The effective hole mass, band gap and effective electron mass of crystals that contain sulfur

The effective hole mass, band gap and effective electron mass of 13 crystals that contain sulfur were calculated with PBEsol in CP2K 2026.2 and are tabulated below. All structures had already been relaxed with PBE. The calculations here used those structures. The mean atomic mass is listed for reference. It was not computed. It is fixed by the formula.

```
crystal,structure,hole mass (mₑ),mean atomic mass (u),band gap (eV),electron mass (mₑ)
InAuS3,C2/c,1.9,82,0.460,0.6
Na2NbPS6,R3,1.6,36,0.529,0.8
NaLiNbPS6,R3,1.3,35,0.715,1.2
HfSnS4,Pc,0.6,71,0.323,0.5
Ag3SbS3,R3c,0.5,77,0.801,0.4
HfTiS4,Pc,0.5,59,0.307,0.8
Ga2CdS4,I-4,0.5,54,1.942,0.2
MgZn4S5,I-4m2,0.4,45,1.975,0.2
Zr3HfS8,Amm2,0.4,59,0.785,0.3
Zn4CdSeS4,R3m,0.3,58,0.490,0.1
Zn4CdS5,I-4m2,0.3,53,1.482,0.1
Zn4HgS5,I-4m2,0.3,62,1.006,0.1
Zn8Te3Se3S2,Pm,0.2,75,0.299,0.1
```

A rough rule holds in this set. A larger effective hole mass tends to come with a larger effective electron mass. Treat it as a tendency only. Here is a case that breaks the rule. InAuS3 has an effective hole mass of 1.9 mₑ, NaLiNbPS6 one of 1.3 mₑ. So the effective hole mass is larger for InAuS3. Its effective electron mass is 0.6 mₑ, though, and that is smaller than 1.2 mₑ for NaLiNbPS6. We see the same kind of exception for HfSnS4 and HfTiS4. The effective hole mass is larger for HfSnS4 (0.6 mₑ) than for HfTiS4 (0.5 mₑ). The effective electron mass does not follow. It is smaller for HfSnS4 (0.5 mₑ) than for HfTiS4 (0.8 mₑ). Which crystal has the largest effective hole mass? It is InAuS3, at 1.9 mₑ. The smallest belongs to Zn8Te3Se3S2, at 0.2 mₑ.

Some of these crystals exist only on paper. Calculations like these do not settle whether they can be made.